The table below lists the formation energy and volume per atom of 12 crystals of space group I4_1/amd, calculated with LAK in VASP. No calculation is needed for the mean atomic mass, which is fixed by the formula of each crystal.

```
crystal	formation energy (eV/atom)	mean atomic mass (u)	volume per atom (Å³)
LiAlO2	-2.97	16	7.798
TiB2	-1.06	23	8.599
MoB2	-0.26	39	8.846
TaB2	-0.62	68	9.290
NbB2	-0.72	38	9.379
HfSiO4	-3.55	45	10.817
CaZnO2	-2.43	34	12.248
HfSnO4	-2.72	60	13.094
BiVO4	-2.21	54	14.714
SbO2	-1.32	51	15.546
NbBiO4	-2.21	61	16.187
NaS4I	-0.16	46	30.385
```

When formation energy is compared with mean atomic mass, no clear pattern is found for these crystals. The lowest formation energy is obtained for HfSiO4 (−3.55 eV/atom) and the highest formation energy for NaS4I (−0.16 eV/atom).